# Point defects in crystals that contain antimony and their calculated change in volume per atom and distance to the site's neighbours

The table below gives the change in volume per atom and distance to the site's neighbours of 12 point defects in crystals that contain antimony, as calculated with PBE in VASP.

```
crystal      crystal structure                      defect  change in volume (%)  mean distance to neighbours (Å)
Ga5Sb2As2P                Imm2                      10% Pb                 4.281                           2.8849
MnNiSb            half-Heusler  Zn-doped, cell of 24 atoms                 3.127                           2.6878
AlGa5Sb5As                  Cm                      10% Sn                 2.419                           2.8255
AlSb                  wurtzite                      25% Ge                 1.885                           2.7134
Cu8SbAs3                  Amm2  Sn-doped, cell of 24 atoms                 1.686                           2.7498
AlGa3InSb5                 R3m  Te-doped, cell of 30 atoms                 0.824                           2.8875
B2SbAs                   P-4m2  Se-doped, cell of 32 atoms                 0.429                           2.1983
Al2GaSb2As                P3m1  Sn-doped, cell of 24 atoms                -0.004                           2.6475
Ga2SbAs                   P3m1  Si-doped, cell of 36 atoms                -0.013                           2.5129
Al2In4Sb5As               P3m1  Ge-doped, cell of 36 atoms                -1.395                           2.5838
Ga4SbAsP2                 P3m1  Si-doped, cell of 32 atoms                -2.430                           2.4004
GaInSbAs                   R3m   C-doped, cell of 28 atoms                -4.864                           2.1391
```

Of the crystals in the table, Ga5Sb2As2P with 10% Pb has the largest change in volume per atom, at 4.281 %, and C-doped GaInSbAs the smallest, at -4.864 %. In general, a larger distance to the site's neighbours is accompanied by a larger change in volume per atom, though the relation is not strict. An exception is found in Te-doped AlGa3InSb5 and Zn-doped MnNiSb. The distance to the site's neighbours of Te-doped AlGa3InSb5 is larger (2.8875 Å against 2.6878 Å), but its change in volume per atom, at 0.824 %, is smaller than that of Zn-doped MnNiSb, at 3.127 %. Averaged over the 3 crystals that contain indium, the change in volume per atom amounts to -1.812 %. For the others, the average is 1.264 %.